### Computed volume per atom and density of crystals of space group P3m1

The table below lists the volume per atom and density of 14 crystals of space group P3m1, calculated with PET-MAD-S 1.6 in UPET. Note that the mean atomic mass column comes from the chemical formula, not from the calculations.

| crystal | volume per atom (Å³) | mean atomic mass (u) | density (g/cm³) |
|---|---|---|---|
| Zn5HgTe5S | 28.1 | 99.80 | 5.90 |
| Ge2Sn | 27.1 | 87.99 | 5.39 |
| Hf2WMo3N6 | 10.6 | 76.06 | 11.89 |
| WTeSO9 | 11.8 | 40.62 | 5.72 |
| AlWCN | 11.7 | 59.21 | 8.39 |
| GaInB2Sb2P2 | 20.4 | 63.95 | 5.20 |
| Ga4In2Sb4AsP | 28.2 | 91.79 | 5.40 |
| Al2GaSb3 | 29.3 | 81.49 | 4.61 |
| VWSi2C4 | 11.2 | 42.37 | 6.30 |
| AlGa5Sb6 | 29.0 | 92.18 | 5.28 |
| Na2CuBr2Cl | 22.4 | 50.80 | 3.77 |
| W4MoAs4C | 14.8 | 114.30 | 12.85 |
| Mg2Pb2TeSe3 | 34.1 | 103.44 | 5.04 |
| InCuAu2 | 17.9 | 143.08 | 13.28 |

On the whole, the volume per atom runs against the density: where the density is higher, the volume per atom is usually smaller. One departure from the trend: AlGa5Sb6 has a higher density than Na2CuBr2Cl (5.28 g/cm³ versus 3.77 g/cm³), while its volume per atom is larger (29.0 Å³ versus 22.4 Å³). Since density is the mean atomic mass divided by the volume per atom, AlGa5Sb6 can be denser than Na2CuBr2Cl while occupying more volume per atom. This is the case here because the atoms of AlGa5Sb6 are heavier on average, at 92.18 u compared with 50.80 u. The largest volume per atom in the table belongs to Mg2Pb2TeSe3 (34.1 Å³), and the smallest to Hf2WMo3N6 (10.6 Å³). For the 5 crystals that contain tungsten, the volume per atom averages 12.0 Å³. The remaining crystals average 26.3 Å³.